We calculated volume per atom, band gap and elastic constant C44 for 8 crystals of two elements with PBEsol+D3(BJ). VASP 6.6.1 was used for all runs. The results are listed below.

```
crystal    structure  volume per atom (Å³)  band gap (eV)  C44 (GPa)
TlAs     zinc blende                 29.29           0.00       28.1
AlSb     zinc blende                 28.47           1.08       37.2
InSe        P6_3/mmc                 27.62           0.42       12.4
CdSe        wurtzite                 27.37           0.59       11.6
LaS        rock salt                 23.62           0.00       23.0
GaAs     zinc blende                 22.02           0.65       56.7
MgCl2      CdI2 type                 20.89           5.47        7.5
LuS        rock salt                 18.14           0.00       23.8
```

Knowing the volume per atom of a crystal here says little about its elastic constant C44. GaAs has the highest elastic constant C44 in the table, at 56.7 GPa. MgCl2 has the lowest, at 7.5 GPa.